Below are the change in volume per atom, distance to the site's neighbours and substitution energy of 12 point defects in crystals that contain silicon. Each value was computed with SevenNet-0 in SevenNet.

```
crystal	crystal structure	defect	change in volume (%)	mean distance to neighbours (Å)	substitution energy (eV)
SiGeO4	C222_1	N-doped, cell of 24 atoms	1.480	1.76	5.0
Zr3Cu4Si2	P-62m	In-doped, cell of 27 atoms	2.003	2.60	2.0
Si2GeO6	C2	Al-doped, cell of 36 atoms	1.764	1.75	1.8
Si4SnC5	P3m1	Ga-doped, cell of 40 atoms	0.702	2.03	1.4
Si2PbC3	Imm2	Ge-doped, cell of 30 atoms	1.076	1.99	1.2
RuSi	CsCl type	Ge-doped, cell of 32 atoms	0.685	2.59	0.9
WSi2	I4/mmm	Er-doped, cell of 27 atoms	3.632	2.78	0.1
SiGe4C	P3m1	Ga-doped, cell of 24 atoms	-0.037	2.43	0.1
ZrCuSi2	P4/nmm	As-doped, cell of 32 atoms	0.465	2.49	-0.2
Si	Cmcm	Cl-doped, cell of 60 atoms	-0.129	2.77	-0.3
Si7Ge	P-42m	P-doped, −2.25% biaxial strain in the (001) plane, cell of 32 atoms	-0.530	2.35	-0.4
Si2Ge3Sn	P3m1	Al-doped, cell of 24 atoms	-2.000	2.47	-0.4
```

With some exceptions, the crystals with higher substitution energies are also those with larger changes in volume per atom. Compare Ga-doped Si4SnC5 (substitution energy 1.4 eV, change in volume per atom 0.702 %) with Er-doped WSi2 (substitution energy 0.1 eV, change in volume per atom 3.632 %). The substitution energy is higher for Ga-doped Si4SnC5, but the change in volume per atom is smaller, contrary to the tendency. The change in volume per atom is largest for Er-doped WSi2 (3.632 %) and smallest for Al-doped Si2Ge3Sn (-2.000 %). Defect energies are for neutral defects, with atoms exchanged with the pure elements.